# Crystals that contain chlorine and their calculated bulk modulus, volume per atom and Poisson's ratio

For 13 crystals that contain chlorine the table gives bulk modulus, volume per atom and Poisson's ratio. The numbers were calculated with PBE+D3(BJ), run in VASP.

| crystal | structure | bulk modulus (GPa) | volume per atom (Å³) | Poisson's ratio |
|---|---|---|---|---|
| Sc2Te2ICl | P3m1 | 24.62 | 29.554 | 0.2403 |
| Ti2Br3Cl5 | P1 | 12.91 | 26.647 | 0.2739 |
| ZrSnCl8 | P2 | 11.27 | 27.529 | 0.2668 |
| MgCl2 | P-4m2 | 14.60 | 26.163 | 0.2944 |
| BaCl2 | Pnma | 31.79 | 29.422 | 0.3308 |
| As2Te2ICl | P3m1 | 28.68 | 28.547 | 0.2434 |
| BeBrCl | Ima2 | 10.83 | 24.432 | 0.2319 |
| Cd2I3Cl | R-3m | 17.24 | 33.542 | 0.2914 |
| Mg2Br3Cl | P2/m | 19.62 | 25.414 | 0.2521 |
| MgZnCl4 | P2/m | 23.61 | 21.587 | 0.2766 |
| Au2BrCl | I-4m2 | 19.00 | 26.268 | 0.4237 |
| MgCl2 | R-3m | 22.33 | 22.047 | 0.2617 |
| Be2BrCl3 | Cm | 10.96 | 23.347 | 0.2464 |

The highest Poisson's ratio belongs to Au2BrCl, at 0.4237, and the lowest Poisson's ratio to BeBrCl, at 0.2319. Sorting by Poisson's ratio does not put the bulk modulus in any recognisable order. As2Te2ICl and Be2BrCl3 match in Poisson's ratio, 0.2434 to 0.2464, yet differ clearly in bulk modulus, 28.68 GPa to 10.96 GPa.